# Crystals that contain indium: volume per atom, band gap, formation energy and density

The table lists the volume per atom, band gap, formation energy and density of 7 crystals that contain indium. The values were calculated with r2SCAN in the unnamed code.

```
crystal      structure  volume per atom (Å³)  band gap (eV)  formation energy (eV/atom)  density (g/cm³)
CrIn2F4         I4/mmm                  17.5           0.00                       -2.11              4.8
AlInCu2O4         C2/m                  11.8           1.28                       -1.75              5.9
Li2LuInO4        I-4m2                  11.3           3.17                       -2.55              6.7
La4MgIn3Ag8      Pm-3m                  23.4           0.00                       -0.36              7.9
In3Cu2            C2/m                  19.4           0.00                        0.13              8.1
MnInCu4         P6_3mc                  13.7           0.00                       -0.07              8.5
InSnBi            I4mm                  28.6           0.00                        0.16              8.6
```

Of the crystals in the table, InSnBi has the highest density, at 8.6 g/cm³. CrIn2F4 has the lowest, at 4.8 g/cm³. Crystals with a higher formation energy mostly have a higher density as well. CrIn2F4 and Li2LuInO4 are an exception. CrIn2F4 has the higher formation energy (-2.11 eV/atom against -2.55 eV/atom). Yet its density is lower, at 4.8 g/cm³ against 6.7 g/cm³.